Using CP2K 2026.2 at the LDA level, we calculated the interlayer binding energy, layer spacing, band gap and mean nearest-neighbour distance of 10 sheets that contain selenium. The table summarizes the results.

| crystal | form | binding energy of the two layers (J/m²) | layer spacing (Å) | band gap (eV) | mean nearest-neighbour distance (Å) |
|---|---|---|---|---|---|
| TiSe2 | parallel, Se over a deeper Se | 0.290 | 5.90 | 0.00 | 2.5143 |
| MoTeSe | turned 180°, Te over Mo | 0.263 | 6.66 | 0.70 | 2.5835 |
| TiTeSe | turned 180°, Se over Te | 0.139 | 6.90 | 0.00 | 2.5803 |
| Ga2SeS | turned 180°, Se over S | 0.077 | 8.41 | 1.81 | 2.3764 |
| InSe | turned 180°, Se over Se | 0.076 | 9.05 | 1.20 | 2.6249 |
| GaSbSe2S | turned 180°, Se over S | 0.111 | 9.74 | 0.40 | 2.6036 |
| Bi2Se3 | parallel, Se over Se | 0.111 | 10.40 | 0.54 | 2.8742 |
| GeSb2Se4 | parallel, Se over a deeper Se | 0.298 | 12.68 | 0.00 | 2.7506 |
| Sc2GeTe2Se2 | turned 180°, Se over Se | 0.170 | 13.63 | 0.00 | 2.6801 |
| ScGe2SbSe5 | parallel, Se over Se | 0.118 | 16.39 | 0.00 | 2.7079 |

Crystals that contain germanium, 3 in number, average 0.00 eV in band gap, while the rest average 0.66 eV. Crystals with a larger band gap tend to have a lower interlayer binding energy. The trend does not hold for MoTeSe and ScGe2SbSe5. Although the band gap of MoTeSe is larger (0.70 eV versus 0.00 eV), its interlayer binding energy, 0.263 J/m², is higher than that of ScGe2SbSe5, 0.118 J/m².